Table of mean nearest-neighbour distance and surface energy for films with (11-20) faces

The table lists the mean nearest-neighbour distance and surface energy of 7 films with (11-20) faces. All values were calculated with PET-OMAD-S in UPET 0.3.1.

```
crystal          crystal structure   film  mean nearest-neighbour distance (Å)  surface energy (J/m²)
B2PN(11-20)                   P3m1  8.7 Å                                 1.63                  0.183
ZnCdTe2(11-20)                P3m1  8.8 Å                                 2.64                  0.220
Ga3Sb2As(11-20)               P3m1  6.4 Å                                 2.54                  0.525
AuPtSn2(11-20)               P-3m1  6.4 Å                                 2.69                  0.954
PtRh(11-20)                   R-3m  8.2 Å                                 2.61                  2.419
V2SiC(11-20)                  R-3m  4.3 Å                                 2.07                  2.656
TiNbC(11-20)                  P3m1  7.6 Å                                 2.06                  2.974
```

The largest mean nearest-neighbour distance belongs to AuPtSn2(11-20), with 2.69 Å. The smallest mean nearest-neighbour distance belongs to B2PN(11-20), with 1.63 Å. In this table, the mean nearest-neighbour distance and the surface energy do not seem to be related. For mean nearest-neighbour distance, ZnCdTe2(11-20) and PtRh(11-20) are almost equal (2.64 Å and 2.61 Å). For surface energy, they are clearly apart (0.220 J/m² and 2.419 J/m²).